We calculated the work function, layer spacing and mean nearest-neighbour distance of 6 sheets that contain titanium with rev-vdW-DF2, using Quantum ESPRESSO, and collected the results in the table.

| crystal | form | work function (eV) | layer spacing (Å) | mean nearest-neighbour distance (Å) |
|---|---|---|---|---|
| TiTe2 | 5 layers | 5.06 | 6.557 | 2.77 |
| TiPbTe3 | 2 layers | 5.13 | 10.982 | 2.88 |
| Ti2PTe2 | 3 layers | 5.14 | 9.587 | 2.60 |
| TiMoTe4 | 2 layers | 5.26 | 6.935 | 2.75 |
| Zr2TiWSe8 | 2 layers | 5.29 | 6.147 | 2.59 |
| TiSe2 | 2 layers | 5.56 | 6.078 | 2.55 |

- The largest work function in the table belongs to TiSe2 (5.56 eV), the smallest to TiTe2 (5.06 eV).
- Compare the mean nearest-neighbour distance and work function columns: a larger mean nearest-neighbour distance tends to go with a smaller work function.
- Not every pair follows this. For TiPbTe3 and TiTe2 the mean nearest-neighbour distance is 2.88 Å and 2.77 Å, and the work function is 5.13 eV and 5.06 eV, so TiPbTe3 has the larger mean nearest-neighbour distance but the larger work function.